**Mean nearest-neighbour distances for crystals of two elements**

Listed: 12 crystals of two elements, with their mean nearest-neighbour distances from revPBE calculations in GPAW. The mean atomic mass is not a calculated result. It follows from the formula.

\begin{tabular}{lrr}
\hline
crystal & mean nearest-neighbour distance (Å) & mean atomic mass (u) \\
\hline
Ti8C5 (R-3m) & 2.1251 & 34.1 \\
BSb (zinc blende) & 2.2904 & 66.3 \\
AlP (zinc blende) & 2.3982 & 29.0 \\
Al2Ni (CdI2 type) & 2.4949 & 37.6 \\
AlNi (CsCl type) & 2.5202 & 42.8 \\
Ge2Sn (P3m1) & 2.6093 & 88.0 \\
Cu2Pt (P-3m1) & 2.6128 & 107.4 \\
TaCu (CsCl type) & 2.7174 & 122.2 \\
In2Pt (antifluorite) & 2.8163 & 141.6 \\
Au2Pb (cubic Laves) & 3.0643 & 200.4 \\
SnSe (NiAs type) & 3.0764 & 98.8 \\
YZn (CsCl type) & 3.1203 & 77.1 \\
\hline
\end{tabular}

The mean atomic mass tends to be higher where the mean nearest-neighbour distance is larger. Counterexample: YZn and TaCu. Mean nearest-neighbour distance: 3.1203 Å and 2.7174 Å. Mean atomic mass: 77.1 u and 122.2 u. So YZn has the larger mean nearest-neighbour distance and yet the lower mean atomic mass. Au2Pb and SnSe: mean nearest-neighbour distance 3.0643 Å and 3.0764 Å, mean atomic mass 200.4 u and 98.8 u. Almost equal in the one, clearly apart in the other.